## A comparison of linear thermal expansion coefficient at 300 K and Grüneisen parameter for crystals that contain arsenic

In the following table I have gathered the linear thermal expansion coefficient at 300 K and Grüneisen parameter of 19 crystals that contain arsenic, which were obtained from PET-OMAD-S calculations carried out in UPET 0.3.1.

```
crystal              linear thermal expansion at 300 K (×10⁻⁶/K)  Grüneisen parameter at 300 K
CaCd2As2 (P-3m1)                                            15.5                          1.43
AlGaInAs3 (Imm2)                                             4.2                          0.49
IrAsSe (P2_13)                                               6.7                          1.43
AlIn2As3 (P3m1)                                              5.8                          0.68
CaNi2As2 (I4/mmm)                                           20.6                          2.36
VAs (NiAs type)                                             10.2                          1.66
Y4Bi3As (Pm-3m)                                             12.9                          1.74
Ga4SbAs3 (P3m1)                                              5.6                          0.60
FeAsS (P2_1/c)                                               7.4                          1.30
OsAsS (P2_1/c)                                               5.7                          1.28
Nb2AsC (P6_3/mmc)                                            5.1                          1.27
AlIn2As3 (Imm2)                                              4.9                          0.57
Al2GaAs3 (P3m1)                                              4.4                          0.53
B6Sb5As (Cm)                                                 4.4                          0.76
AlIn3As4 (P-43m)                                             4.1                          0.48
GaAlAs2 (I-42d)                                              4.4                          0.52
Al4AsP3 (P-43m)                                              3.0                          0.42
Li4Mg3ZnAs4 (P-43m)                                         17.3                          1.24
In3AsP2 (I-4m2)                                              5.0                          0.64
```

In most cases, the crystals with a larger Grüneisen parameter are also the ones whose linear thermal expansion coefficient at 300 K is larger, so the two properties tend to rise together. An example that breaks the trend is IrAsSe, whose Grüneisen parameter of 1.43 is larger than the 1.24 of Li4Mg3ZnAs4, but whose linear thermal expansion coefficient at 300 K of 6.7 ×10⁻⁶/K is smaller than the 17.3 ×10⁻⁶/K of Li4Mg3ZnAs4. The crystals Nb2AsC and AlIn2As3 (P3m1) break the pattern as well, since Nb2AsC combines the larger Grüneisen parameter of the two (1.27 vs. 0.68) with a smaller linear thermal expansion coefficient at 300 K (5.1 ×10⁻⁶/K vs. 5.8 ×10⁻⁶/K).